Calculated Poisson's ratio, mean nearest-neighbour distance and transverse speed of sound of crystals that contain platinum

Calculated values of the Poisson's ratio, mean nearest-neighbour distance and transverse speed of sound are reported for 11 crystals that contain platinum. MACE was used throughout, with MACE-MPA-0 as the method.

| crystal | structure | Poisson's ratio | mean nearest-neighbour distance (Å) | transverse speed of sound (km/s) |
|---|---|---|---|---|
| Fe4NiPtIr2 | C2/m | 0.29 | 2.6030 | 2.621 |
| PdPt3BiSb7 | R3 | 0.30 | 2.7195 | 1.974 |
| FeNi4Pt3 | I4/mmm | 0.32 | 2.6250 | 2.536 |
| Ni2Pt2SiGe3 | Pm | 0.33 | 2.4022 | 2.213 |
| CoPt3Si3Ge | Pm | 0.33 | 2.4023 | 2.443 |
| ZrPtGe | half-Heusler | 0.35 | 2.6826 | 2.357 |
| PdPt3Si2Ge2 | Pm | 0.35 | 2.4835 | 2.109 |
| Cu2AgPt | P4mm | 0.35 | 2.6094 | 1.895 |
| AlInPt6 | P4/mmm | 0.36 | 2.7694 | 1.947 |
| NiPtSi | I-4m2 | 0.37 | 2.3959 | 2.144 |
| Pt6Si2Ge | P31m | 0.40 | 2.4460 | 1.603 |

The smallest mean nearest-neighbour distance is obtained for NiPtSi, with 2.3959 Å, and the largest for AlInPt6, with 2.7694 Å. The Poisson's ratio does not vary in any systematic way with the mean nearest-neighbour distance for these crystals. For Fe4NiPtIr2 and Cu2AgPt, the mean nearest-neighbour distance is practically identical, at 2.6030 Å and 2.6094 Å, whereas the Poisson's ratio differs markedly, at 0.29 and 0.35.